Films with (110) faces that contain tin and their work function, surface energy, mean nearest-neighbour distance and density of states near the Fermi level

What follows is a table of 6 films with (110) faces that contain tin with their work function, surface energy, mean nearest-neighbour distance and density of states near the Fermi level. None of the values is measured. All were calculated at the PBE level using VASP 6.6.1.

| crystal | crystal structure | film | work function (eV) | surface energy (J/m²) | mean nearest-neighbour distance (Å) | DOS within 0.2 eV of the Fermi level (states/eV per atom) |
|---|---|---|---|---|---|---|
| LuAuSn(110) | half-Heusler | 11.8 Å | 4.056 | 1.189 | 2.86 | 0.437 |
| InNi2Sn(110) | Heusler | 6.7 Å | 4.440 | 0.611 | 2.68 | 0.591 |
| Ni3Sn2Sb2(110) | C2/m | 7.7 Å | 4.401 | 0.831 | 2.55 | 0.601 |
| CuSn4(110) | Ccce | 11.4 Å | 4.145 | 0.426 | 2.70 | 0.466 |
| ZnCuSn(110) | Fmmm | 4.5 Å | 4.503 | 0.580 | 2.54 | 0.573 |
| NiCuAgSn(110) | F-43m | 6.7 Å | 4.563 | 0.886 | 2.65 | 0.515 |

As a rule, though not a strict one, the crystals with a larger mean nearest-neighbour distance are those with a lower density of states near the Fermi level. InNi2Sn(110) does not fit this tendency: its mean nearest-neighbour distance is larger than that of ZnCuSn(110) (2.68 Å against 2.54 Å), yet its density of states near the Fermi level is higher (0.591 states/eV per atom against 0.573 states/eV per atom).